**Table of change in volume per atom and substitution energy for point defects in crystals that contain zinc**

Here we collect 8 point defects in crystals that contain zinc. For each, the change in volume per atom and substitution energy were calculated with PBE, using VASP.

```
crystal    crystal structure                      defect  change in volume (%)  substitution energy (eV)
ZnHgTeS                  R3m  Li-doped, cell of 28 atoms                −1.861                      −1.2
MgZn3CdO5                R3m  Sn-doped, cell of 40 atoms                 0.416                      −0.4
MgZn3O4                I-42m  Ga-doped, cell of 32 atoms                 0.719                      −0.1
MgZnO2                    Pm  Li-doped, cell of 24 atoms                −1.401                       0.0
MgZnSe2                 R-3m  Ga-doped, cell of 28 atoms                 0.682                       0.2
ZnS                 wurtzite  Cl-doped, cell of 36 atoms                 2.416                       1.6
Mg2ZnCdO4               P4mm  Cl-doped, cell of 32 atoms                 9.532                       2.7
ZnO              zinc blende  Hg-doped, cell of 32 atoms                 2.508                       2.8
```

Crystals with a higher substitution energy mostly have a larger change in volume per atom as well, although this is a tendency rather than a strict rule. Not every pair follows this. Although Li-doped MgZnO2 has a higher substitution energy than Sn-doped MgZn3CdO5 (0.0 eV against −0.4 eV), its change in volume per atom is smaller (−1.401 % against 0.416 %). For the change in volume per atom, the two extremes are Cl-doped Mg2ZnCdO4, at 9.532 %, and Li-doped ZnHgTeS, at −1.861 %. All defects considered here are neutral. Their energies are given for atoms exchanged with the pure elements.